Each row is one of 10 single layers that contain oxygen, with its electron affinity, minimum direct gap and ionisation energy as calculated with HSE06@PBE in GPAW. Before any of these calculations, the crystal structures had been relaxed with rev-vdW-DF2, which is another method.

| crystal | electron affinity (eV) | minimum direct gap (eV) | ionisation energy (eV) |
|---|---|---|---|
| MgSnO2 | 2.970 | 3.081 | 5.765 |
| HfSnO3 | 1.426 | 5.077 | 6.187 |
| LiHO | 0.973 | 5.598 | 6.571 |
| GeSiO3 | 1.188 | 5.746 | 6.693 |
| ZnPtO2 | 4.529 | 2.760 | 6.707 |
| PbC2O4 | 2.361 | 4.596 | 6.957 |
| WBr2O2 | 5.663 | 2.009 | 7.533 |
| WCl2O2 | 5.673 | 3.365 | 8.998 |
| As3H5O10 | 3.893 | 5.274 | 9.166 |
| MoO3 | 6.334 | 4.148 | 9.568 |

- As a rough rule in this table, a larger minimum direct gap goes along with a smaller electron affinity, with some exceptions.
- One exception is MoO3 against ZnPtO2: MoO3 has the larger minimum direct gap (4.148 eV against 2.760 eV), yet its electron affinity is larger, 6.334 eV against 4.529 eV.
- Next, As3H5O10 and PbC2O4 give us one more exception. Even though As3H5O10 has the larger minimum direct gap (5.274 eV, compared with 4.596 eV for PbC2O4), the electron affinity of As3H5O10 is larger, at 3.893 eV against 2.361 eV.
- Of all the crystals here, GeSiO3 gives the largest minimum direct gap, 5.746 eV, and WBr2O2 the smallest minimum direct gap, 2.009 eV.